For 17 point defects in crystals that contain beryllium, the maximum gap near the Fermi level and distance to the site's neighbours were calculated with r2SCAN, using the unnamed code, and are collected in the table that follows.

```
crystal       crystal structure                      defect  max. gap near the Fermi level (eV)  mean distance to neighbours (Å)
BeAg2SiS4                   I-4  Sb-doped, cell of 40 atoms                                1.24                            2.505
BeCdSn2As4                I-42m  Mg-doped, cell of 40 atoms                                0.23                            2.553
KBe2BO3F2                   R32   N-doped, cell of 36 atoms                                3.95                            1.436
BeCdGe2As4                  I-4  Al-doped, cell of 40 atoms                                0.64                            2.469
MgBe4Se4S                  Imm2  Sb-doped, cell of 50 atoms                                1.79                            2.560
CsBe2BO3F2                  R32   P-doped, cell of 36 atoms                                2.60                            1.826
MgBe3O4                   I-42m  Cu-doped, cell of 64 atoms                                4.40                            1.914
BeS                 zinc blende                    6.25% Br                                3.16                            2.407
BeCd3S4                   P-43m  Te-doped, cell of 32 atoms                                1.84                            2.476
BeSiN2                   Pna2_1   B-doped, cell of 64 atoms                                5.73                            1.621
BeTe                   wurtzite  As-doped, cell of 36 atoms                                2.48                            2.234
Zn3Be2Te3Se2                R3m   P-doped, cell of 30 atoms                                1.35                            2.283
Be3P2                      Ia-3  Mg-doped, cell of 40 atoms                                1.19                            2.434
BeCdSn2P4                   I-4  In-doped, cell of 32 atoms                                1.11                            2.538
BeSnAsP                      Cc   B-doped, cell of 32 atoms                                0.65                            2.070
Ca2Be4As3P                   Cm  Se-doped, cell of 50 atoms                                0.98                            2.429
BeO                    wurtzite                     4.17% P                                5.27                            1.987
```

The largest distance to the site's neighbours in the table belongs to Sb-doped MgBe4Se4S (2.560 Å), the smallest to N-doped KBe2BO3F2 (1.436 Å). The maximum gap near the Fermi level and the distance to the site's neighbours tend to move in opposite directions: where the maximum gap near the Fermi level is larger, the distance to the site's neighbours is mostly smaller. The tendency does not hold in every case. Compare Te-doped BeCd3S4 and B-doped BeSnAsP: the former has the larger maximum gap near the Fermi level (1.84 eV against 0.65 eV), but its distance to the site's neighbours is larger (2.476 Å against 2.070 Å). A second exception is found in Sb-doped MgBe4Se4S and Al-doped BeCdGe2As4: Sb-doped MgBe4Se4S has the larger maximum gap near the Fermi level (1.79 eV against 0.64 eV), yet its distance to the site's neighbours of 2.560 Å is larger than that of Al-doped BeCdGe2As4, which is 2.469 Å. The mean distance to the site's neighbours is 1.791 Å among the 4 crystals that contain oxygen and 2.352 Å among the rest.